# The transverse speed of sound, bulk modulus and lattice parameter a of crystals of space group Pmm2 that contain selenium from calculation

For 8 crystals of space group Pmm2 that contain selenium, the table gives the transverse speed of sound, bulk modulus and lattice parameter a as calculated with PET-OMAD-S in UPET.

| crystal | transverse speed of sound (km/s) | bulk modulus (GPa) | a (Å) |
|---|---|---|---|
| BeCdSeS | 2.472 | 67.80 | 3.739 |
| BeCdTeSe | 2.091 | 55.10 | 4.002 |
| MgZn5Se6 | 2.241 | 58.95 | 4.013 |
| ZnCdTeSe | 1.794 | 49.48 | 4.251 |
| In3AgSbAsSe2 | 1.725 | 48.89 | 4.377 |
| Mg2Hg2Te2SeS | 1.417 | 42.95 | 4.389 |
| Cd2Hg2Te2SeS | 1.359 | 46.38 | 4.412 |
| CdHgTeSe | 1.363 | 44.77 | 4.462 |

- Of all entries, CdHgTeSe has the largest lattice parameter a and BeCdSeS the smallest lattice parameter a, with 4.462 Å and 3.739 Å.
- In general, the lattice parameter a is smaller for crystals whose transverse speed of sound is higher.
- Against this tendency, MgZn5Se6 has a higher transverse speed of sound than BeCdTeSe (2.241 km/s and 2.091 km/s) and still a larger lattice parameter a (4.013 Å and 4.002 Å).
- The mean lattice parameter a is 4.421 Å for the 3 crystals that contain mercury and 4.076 Å for the others.